**Results for single layers: minimum direct gap and mean nearest-neighbour distance**

Here we collect minimum direct gap and mean nearest-neighbour distance of 12 single layers, each value calculated with rVV10 using the unnamed code.

| crystal | minimum direct gap (eV) | mean nearest-neighbour distance (Å) |
|---|---|---|
| GeSnSb4Se8 | 0.77 | 2.8552 |
| MoTe4Br | 1.02 | 2.8184 |
| Mo2Te3S | 1.08 | 2.5993 |
| Bi4Se3S3 | 1.12 | 2.7568 |
| Pt4SeS3O4 | 1.13 | 2.2484 |
| GaAsP2Se6 | 1.13 | 2.3841 |
| Bi2Se3 | 1.15 | 2.8279 |
| Sc2TeSe2 | 1.36 | 2.7249 |
| GaSe | 1.75 | 2.4940 |
| GeSnI2Br2 | 2.07 | 2.9770 |
| Ge4NClF4 | 3.26 | 1.9991 |
| MgI2 | 3.81 | 2.9531 |

GeSnI2Br2 has the largest mean nearest-neighbour distance in the table, at 2.9770 Å, and Ge4NClF4 the smallest, at 1.9991 Å. The mean nearest-neighbour distance and the minimum direct gap vary here without any clear connection. GeSnI2Br2 matches MgI2 closely in mean nearest-neighbour distance (2.9770 Å against 2.9531 Å) but not in minimum direct gap, where it has 2.07 eV against 3.81 eV.